Calculated values of formation energy, density and volume per atom are given below for 11 crystals of space group C2/m. All calculations used PBEsol and were run in VASP.

| crystal | formation energy (eV/atom) | density (g/cm³) | volume per atom (Å³) |
|---|---|---|---|
| Ge3SnTe2Se2 | −0.186 | 6.271 | 24.817 |
| Na3LuY2S6 | −1.877 | 3.902 | 21.777 |
| Ta2As3 | −0.388 | 10.525 | 18.511 |
| CaC2 | 0.061 | 2.260 | 15.701 |
| NbP2 | −0.796 | 5.496 | 15.597 |
| Ti2CuMo9 | −0.002 | 9.402 | 15.054 |
| NbVSi4 | −0.522 | 5.234 | 13.546 |
| Mg3HgF8 | −2.993 | 4.829 | 12.194 |
| Ni2Cu5 | 0.010 | 9.375 | 11.010 |
| FeCo2 | 0.041 | 8.994 | 10.691 |
| NbMo5N6 | −0.739 | 9.153 | 9.928 |

Of the crystals listed, Ge3SnTe2Se2 has the largest volume per atom (24.817 Å³) and NbMo5N6 the smallest (9.928 Å³). No clear trend links volume per atom with density across these crystals. Density is obtained by dividing the mean atomic mass by the volume per atom. If these are in u and Å³, a factor of 1.6605 converts the result to g/cm³.